# Aluminium-doped crystals that contain tin: calculated substitution energy and maximum gap near the Fermi level

For 10 aluminium-doped crystals that contain tin I computed the substitution energy and maximum gap near the Fermi level with PBE. The calculations were carried out in Quantum ESPRESSO, and the table summarizes the results.

| crystal | crystal structure | defect | substitution energy (eV) | max. gap near the Fermi level (eV) |
|---|---|---|---|---|
| GeSnO4 | P2/c | Al-doped, cell of 24 atoms | -1.698 | 1.5 |
| HfGeSn2N4 | Cm | Al-doped, cell of 32 atoms | -1.593 | 1.4 |
| ZnSnBr6 | – | Al-doped, sheet, cell of 32 atoms | -0.267 | 1.9 |
| ZnSnO3 | R-3 | Al-doped, cell of 40 atoms | -1.425 | 1.4 |
| Zn2SiSnO6 | R3 | Al-doped, cell of 40 atoms | -1.827 | 2.0 |
| Si3Sn | R3m | Al-doped, cell of 28 atoms | 0.131 | 0.2 |
| GeSnTeS | R3m | Al-doped, cell of 28 atoms | 0.128 | 0.3 |
| Mg4Si3SnN8 | C2 | Al-doped, cell of 32 atoms | 1.833 | 2.7 |
| Si7Sn | P-4m2 | Al-doped, cell of 32 atoms | 0.615 | 0.3 |
| Zr2SiSnO8 | I-4m2 | Al-doped, cell of 48 atoms | 2.291 | 3.3 |

In this table I find no clear relation between the maximum gap near the Fermi level and the substitution energy. Averaged over the 5 crystals that contain silicon, the substitution energy is 0.609 eV. For the other crystals the mean is -0.971 eV. In this set, the substitution energy is highest for Al-doped Zr2SiSnO8 and lowest for Al-doped Zn2SiSnO6, at 2.291 eV and -1.827 eV respectively.

All defects are neutral, and their energies refer to atoms exchanged with the pure elements.